The following table holds the lattice parameter a and density of 11 crystals of space group I4/mcm that contain tellurium. All values come from calculations with PET-MAD-S 1.6 in UPET.

| crystal | a (Å) | density (g/cm³) |
|---|---|---|
| KAlTe2 | 8.646 | 4.107 |
| NaGaTe2 | 8.225 | 4.984 |
| AlInTe2 | 8.646 | 5.241 |
| GaTe | 8.282 | 5.656 |
| GaInTe2 | 8.526 | 5.921 |
| InTe | 8.554 | 6.070 |
| GaAgTe2 | 8.008 | 6.776 |
| InTlTe2 | 8.633 | 6.998 |
| GaHgTe2 | 8.229 | 7.617 |
| ZnPbTe2 | 8.044 | 7.621 |
| Tl4PbTe3 | 8.956 | 8.743 |

Among the crystals, Tl4PbTe3 reaches the largest lattice parameter a with 8.956 Å, while GaAgTe2 shows the smallest lattice parameter a with 8.008 Å. The lattice parameter a does not follow the density in any clear way across these crystals.